**Calculated band gaps for crystals that contain antimony**

I ran PBEsol calculations in PySCF 2.15.1 for 15 crystals that contain antimony, and the table collects the resulting band gaps. The mean atomic mass is listed for reference. It is fixed by the formula rather than computed.

| crystal | structure | band gap (eV) | mean atomic mass (u) |
|---|---|---|---|
| CuAuBiSb | P3m1 | 0.000 | 147.81 |
| EuZn2Sb2 | P-3m1 | 0.000 | 105.25 |
| In2SbP | R-3m | 0.000 | 95.59 |
| EuSiSb2 | P3m1 | 0.000 | 105.89 |
| In2SbP | P3m1 | 0.000 | 95.59 |
| Au3Sb | Pmm2 | 0.000 | 178.17 |
| Al3GaSb3As | R3m | 0.225 | 73.86 |
| Al2SbP | R3m | 0.287 | 51.67 |
| ScNiSb | half-Heusler | 0.301 | 75.14 |
| AlB2Sb2As | P3m1 | 0.503 | 61.17 |
| Al4SbAs2P | Pm | 0.525 | 51.31 |
| Al4SbAs2P | Pmm2 | 0.625 | 51.31 |
| LiZnSb | half-Heusler | 0.748 | 64.69 |
| Al4Sb3As | I-42m | 0.993 | 68.52 |
| CsK2Sb | Heusler | 1.099 | 83.22 |

- In most cases, a crystal whose mean atomic mass is higher has a band gap that is smaller.
- The trend does not hold everywhere. CsK2Sb has a higher mean atomic mass than Al2SbP (83.22 u vs. 51.67 u), and still its band gap (1.099 eV) is larger than that of Al2SbP (0.287 eV).
- Among the crystals, 5 contain arsenic. Their average band gap is 0.574 eV, against 0.243 eV for the rest of the table.